Silicon-doped crystals: gap between filled and empty levels and maximum atomic spin moment

For 6 silicon-doped crystals the gap between filled and empty levels and maximum atomic spin moment were computed with HSE06, using the unnamed code, and the results are listed below. Before these calculations, the structures had been relaxed with a different method, r2SCAN.

| crystal | crystal structure | defect | gap between filled and empty levels (eV) | max. spin moment of an atom (μB) |
|---|---|---|---|---|
| AlBN2 | Pmc2_1 | Si-doped, cell of 64 atoms | 1.90 | 0.07 |
| BaO2 | I4/mmm | Si-doped, cell of 24 atoms | 1.56 | 0.18 |
| Al5HO8 | P6_3mc | Si-doped, cell of 28 atoms | 1.23 | 0.16 |
| Al5In2As4P3 | R3m | Si-doped, cell of 42 atoms | 0.10 | 0.21 |
| BaHfN2 | P4/nmm | Si-doped, cell of 32 atoms | 0.00 | 0.34 |
| Ba3ZnN2O | P4/mmm | Si-doped, cell of 28 atoms | 0.00 | 0.20 |

If you compare maximum atomic spin moments and gaps between filled and empty levels, the crystals with the larger maximum atomic spin moments mostly have the smaller gaps between filled and empty levels. Si-doped BaO2 goes against this. Its maximum atomic spin moment is larger than that of Si-doped Al5HO8 (0.18 μB against 0.16 μB), yet its gap between filled and empty levels is larger (1.56 eV against 1.23 eV).